The following table summarizes calculated densities of states near the Fermi level for 6 crystals that contain zinc. The calculations employed PBE as implemented in CP2K 2026.2. The crystal structures entering these calculations had been optimized with PBEsol. The mean atomic mass listed in the table is derived from the composition rather than from the calculations.

| crystal | structure | mean atomic mass (u) | DOS within 0.2 eV of the Fermi level (states/eV per atom) |
|---|---|---|---|
| ZnNiW6 | Pm-3 | 153.4 | 0.7 |
| HfZn2 | cubic Laves | 103.1 | 1.1 |
| Zr2ZnPd | P4/mmm | 88.6 | 0.8 |
| LaZn2Ni | Cmmm | 82.1 | 0.7 |
| La2NbZnO6 | P4/mmm | 53.2 | 0.3 |
| MgZn2 | cubic Laves | 51.7 | 0.2 |

- Of all entries, HfZn2 shows the highest density of states near the Fermi level, 1.1 states/eV per atom, whereas the density of states near the Fermi level of MgZn2, 0.2 states/eV per atom, is the lowest.
- The density of states near the Fermi level generally follows the mean atomic mass, being higher in crystals whose mean atomic mass is higher.
- A counterexample is given by ZnNiW6 and Zr2ZnPd. With a mean atomic mass of 153.4 u, ZnNiW6 exceeds Zr2ZnPd (88.6 u) in this respect, but its density of states near the Fermi level, 0.7 states/eV per atom, is lower than the 0.8 states/eV per atom found for Zr2ZnPd.